# Calculated lattice parameter a, elastic constant C44, product of resistivity and mean free path and elastic constant C12 for crystals of space group Pm-3m that contain nitrogen

This table holds calculated values of the lattice parameter a, elastic constant C44, product of resistivity and mean free path and elastic constant C12 for 11 crystals of space group Pm-3m that contain nitrogen. The calculations were done in the unnamed code at the PBEsol level.

| crystal | a (Å) | C44 (GPa) | resistivity × mean free path (×10⁻¹⁶ Ω m²) | C12 (GPa) |
|---|---|---|---|---|
| V3CdN | 3.9632 | 59 | 8.3 | 184.92 |
| Ti3CdN | 4.1350 | 84 | 13.0 | 105.79 |
| Sc3AgN | 4.3803 | 54 | 11.1 | 95.14 |
| YSc3N | 4.5770 | 39 | 8.4 | 74.95 |
| Y3CuN | 4.6860 | 41 | 12.0 | 62.30 |
| Y3MgN | 4.8229 | 55 | 20.4 | 47.12 |
| Y3CdN | 4.7688 | 61 | 27.0 | 44.48 |
| Y3ZnN | 4.7141 | 57 | 20.9 | 41.02 |
| La3ScN | 5.0871 | 35 | 10.8 | 38.63 |
| La3InN | 5.0649 | 41 | 19.0 | 36.65 |
| Ca3GeN | 4.7553 | 44 | 18.7 | 36.29 |

The lattice parameter a ranges from 3.9632 Å for V3CdN up to 5.0871 Å for La3ScN. Crystals with a larger lattice parameter a mostly have a lower elastic constant C12, although this is a tendency rather than a strict rule. An exception appears with Y3MgN and Y3ZnN. The elastic constant C12 of Y3MgN is higher (47.12 GPa, against 41.02 GPa for Y3ZnN), even though Y3MgN has the larger lattice parameter a (4.8229 Å, against 4.7141 Å). The mean lattice parameter a is 4.2890 Å among the 3 crystals that contain cadmium and 4.7610 Å among the rest.